For 8 arsenic-doped crystals, change in volume per atom, distance to the site's neighbours and density of states near the Fermi level were computed. The method was PBEsol, and the program was VASP 6.6.1. The table shows the results.

| crystal | crystal structure | defect | change in volume (%) | mean distance to neighbours (Å) | DOS within 0.4 eV of the Fermi level (states/eV per atom) |
|---|---|---|---|---|---|
| Sn | diamond | As-doped, cell of 32 atoms | -0.47 | 2.74 | 0.14 |
| HfSi2 | Cmcm | As-doped, cell of 30 atoms | 0.69 | 2.71 | 0.29 |
| WSiGe | I4mm | As-doped, cell of 27 atoms | 0.28 | 2.68 | 0.22 |
| LiAlGe | half-Heusler | As-doped, cell of 48 atoms | -0.23 | 2.62 | 0.09 |
| NiSi2 | Immm | As-doped, +2% biaxial strain in the (110) plane, cell of 24 atoms | 1.03 | 2.42 | 0.29 |
| HfTi3N2 | Amm2 | As-doped, cell of 24 atoms | 6.24 | 2.38 | 0.52 |
| CuO | P4_2/mmc | As-doped, cell of 32 atoms | 4.27 | 2.25 | 0.50 |
| Si3C | P3m1 | As-doped, cell of 36 atoms | 0.42 | 2.04 | 0.25 |

A higher density of states near the Fermi level mostly goes with a larger change in volume per atom. Compare As-doped Sn and As-doped LiAlGe. For As-doped Sn, the density of states near the Fermi level is 0.14 states/eV per atom, for As-doped LiAlGe it is 0.09 states/eV per atom. So the density of states near the Fermi level of As-doped Sn is higher. But the change in volume per atom of As-doped Sn, -0.47 %, is smaller than that of As-doped LiAlGe, -0.23 %. The density of states near the Fermi level is highest for As-doped HfTi3N2 (0.52 states/eV per atom) and lowest for As-doped LiAlGe (0.09 states/eV per atom).